The table below lists 6 crystals of four elements together with their mean nearest-neighbour distance, minimum direct gap and density, all of which were calculated with revPBE+U in VASP 6.6.1.

| crystal | structure | mean nearest-neighbour distance (Å) | minimum direct gap (eV) | density (g/cm³) |
|---|---|---|---|---|
| MgZnCd2O4 | P3m1 | 2.0615 | 0.36 | 5.350 |
| Sr2TiSnO6 | P4/mmm | 2.1807 | 2.90 | 5.399 |
| Ti2GaNi2P | R3m | 2.3669 | 0.15 | 6.045 |
| MgMoPb2O6 | C2/m | 2.1045 | 2.11 | 7.867 |
| MgMoPb2O6 | I4/m | 2.1106 | 2.19 | 7.887 |
| MgMoPb2O6 | Fm-3m | 2.1444 | 2.05 | 7.892 |

Knowing the density of a crystal in this table tells us little about its mean nearest-neighbour distance, since the two are not related in any evident way. Ti2GaNi2P stands out with a mean nearest-neighbour distance of 2.3669 Å, the largest in the table, while the mean nearest-neighbour distance of MgZnCd2O4, at 2.0615 Å, is the smallest.